Crystals that contain silicon and their computed formation energy, density and mean nearest-neighbour distance

The table lists formation energy, density and mean nearest-neighbour distance for 13 crystals that contain silicon. All values were calculated with LDA in SIESTA 5.4.2.

```
crystal,formation energy (eV/atom),density (g/cm³),mean nearest-neighbour distance (Å)
BaLi4MgSi2 (Pmm2),-0.2460,2.564,2.6819
Ni3IrSi4 (Pm),-0.6498,8.163,2.2849
Si3Sn2C3 (R3m),0.4043,4.923,2.0089
SiGe2Sn (P3m1),0.0864,4.913,2.4709
Si3Ge2Sn5 (R3m),0.1077,5.011,2.5269
In2Si2O7 (C2/m),-2.5470,5.112,1.7156
NbSi2 (P6/mmm),-0.1594,5.793,2.5436
Zr3HfSi4 (Pm),-1.0051,6.967,2.5683
Co4SiGe3 (Pm),-0.3531,8.259,2.2851
Si3Ge3N8 (R-3m),-0.9548,5.415,1.8325
OsSi (P6_3/mmc),0.5312,10.721,2.3301
Co2NiPdSi3Ge (Pm),-0.5590,7.393,2.2809
CuSiN2 (P-6m2),-0.0154,4.834,1.7663
```

For the formation energy, In2Si2O7 marks the low end of the table and OsSi the high end. Knowing the formation energy of a crystal here says little about its mean nearest-neighbour distance. The mean formation energy is 0.1995 eV/atom among the 3 crystals that contain tin. It is -0.5958 eV/atom among the others.